# Point defects in crystals that contain aluminium: maximum shift of a host atom and maximum gap near the Fermi level

This table covers 8 point defects in crystals that contain aluminium. It gives their maximum shift of a host atom and maximum gap near the Fermi level, calculated with PBE. The program was VASP.

```
crystal    crystal structure                                                       defect  max. shift of a host atom (Å)  max. gap near the Fermi level (eV)
Al2GaBN4                Fmm2            Ga-on-Al antisite (site 1 of 2), cell of 32 atoms                          0.059                               2.909
Al4Sb2AsP                R3m                           As-on-P antisite, cell of 32 atoms                          0.060                               0.437
AlGa2P3                 P3m1                           P-on-Al antisite, cell of 54 atoms                          0.068                               0.610
Al3GaO6                   R3                          Al-on-Ga antisite, cell of 40 atoms                          0.072                               4.688
Al2GaSb3                P3m1  Ga-on-Sb antisite (next to 1 Al and 3 Ga), cell of 24 atoms                          0.142                               0.283
YAlO3                     R3             Al-on-Y antisite (site 1 of 2), cell of 40 atoms                          0.240                               3.925
Al2GaAs3                P3m1                   Ga vacancy (site 1 of 2), cell of 35 atoms                          0.250                               0.518
AlIn4As5                  Cm                   As vacancy (site 1 of 5), cell of 29 atoms                          0.620                               0.490
```

The maximum gap near the Fermi level is largest for the Al-on-Ga antisite in Al3GaO6, 4.688 eV, and smallest for the Ga-on-Sb antisite in Al2GaSb3, 0.283 eV. Sorting by maximum shift of a host atom gives no clear order in the maximum gap near the Fermi level. Split the table. The 3 crystals that contain arsenic average 0.482 eV in maximum gap near the Fermi level. The others average 2.483 eV.